### Calculated maximum gap near the Fermi level and defect formation energy across point defects in crystals that contain silicon

Calculations with PBE in CP2K supplied the maximum gap near the Fermi level and defect formation energy shown here for 11 point defects in crystals that contain silicon.

```
crystal        crystal structure                                               defect  max. gap near the Fermi level (eV)  defect formation energy (eV)
Si2GeN4                       Cc                    Si interstitial, cell of 29 atoms                                1.56                          7.36
In2Si2O7                    C2/m            O vacancy (site 2 of 3), cell of 32 atoms                                2.25                          4.98
SiGe4                       C2/m    Si-on-Ge antisite (site 3 of 4), cell of 30 atoms                                0.30                          0.05
SiGeO4                      Cmmm                  Ge-on-Si antisite, cell of 48 atoms                                2.51                          3.19
Si7Ge                      P-43m                  Si-on-Ge antisite, cell of 32 atoms                                0.55                         −0.10
Si5PbC6                     P3m1            C vacancy (site 1 of 6), cell of 35 atoms                                1.03                         −2.58
Si3Ge3N8                     P-6                    Ge interstitial, cell of 29 atoms                                2.70                          5.28
Hf4Si2GeSnO16              P-4m2            O vacancy (site 3 of 4), cell of 23 atoms                                2.23                          3.18
HfSiO4                     F-43m                          O vacancy, cell of 23 atoms                                3.85                          5.85
Si5GeN8                      I-4  N vacancy (next to 1 Ge and 2 Si), cell of 27 atoms                                1.14                          3.81
SiO2                      Pna2_1                    Cu interstitial, cell of 25 atoms                                1.64                          4.06
```

Values of defect formation energy range from −2.58 eV for the C vacancy in Si5PbC6 up to 7.36 eV for the Si interstitial in Si2GeN4. In general, a higher defect formation energy goes with a larger maximum gap near the Fermi level in this table.

The Si interstitial in Si2GeN4 and the Ge-on-Si antisite in SiGeO4 run against this tendency: the Si interstitial in Si2GeN4 has the higher defect formation energy of the two (7.36 eV against 3.19 eV), yet its maximum gap near the Fermi level is smaller (1.56 eV against 2.51 eV). Splitting the table, the 3 crystals that contain nitrogen average 5.48 eV in defect formation energy, while the others average 2.33 eV. Neutral defects only, with energies for atoms exchanged with the pure elements.